### The density of states near the Fermi level, work function and surface energy of films that contain tantalum

Here we compare 8 films that contain tantalum. For each, the table gives the density of states near the Fermi level, work function and surface energy. These were calculated with PBEsol, using Quantum ESPRESSO.

| crystal | crystal structure | film | DOS within 0.2 eV of the Fermi level (states/eV per atom) | work function (eV) | surface energy (J/m²) |
|---|---|---|---|---|---|
| Zr2TaC3(001) | I4/mmm | 20.6 Å | 0.23 | 3.420 | 1.722 |
| TiTa2Nb2N5(100) | C2/m | 6.9 Å | 0.44 | 3.306 | 2.030 |
| Ta2NbSi3Ge3(001) | C2 | 20.0 Å | 0.50 | 4.453 | 2.293 |
| TiTa2N3(001) | I4/mmm | 6.5 Å | 0.62 | 3.202 | 1.439 |
| Ta2Nb2CN3(010) | C2/m | 7.5 Å | 0.63 | 4.182 | 3.184 |
| Ta3Mo2(010) | Fmmm | 6.9 Å | 1.11 | 4.833 | 2.870 |
| TiTaMo2(010) | Imm2 | 6.7 Å | 1.23 | 4.687 | 2.830 |
| Zr2Ta3(0001) | R-3m | 9.8 Å | 1.46 | 3.127 | 2.006 |

Of all crystals in the table, Ta3Mo2(010) has the largest work function, at 4.833 eV. The smallest work function belongs to Zr2Ta3(0001), at 3.127 eV. Crystals with a higher surface energy mostly have a larger work function as well. This is a tendency, not a strict rule. Compare Ta2Nb2CN3(010) with TiTaMo2(010). The surface energy of Ta2Nb2CN3(010) is higher, 3.184 J/m² against 2.830 J/m². But the work function of Ta2Nb2CN3(010) is smaller, 4.182 eV against 4.687 eV.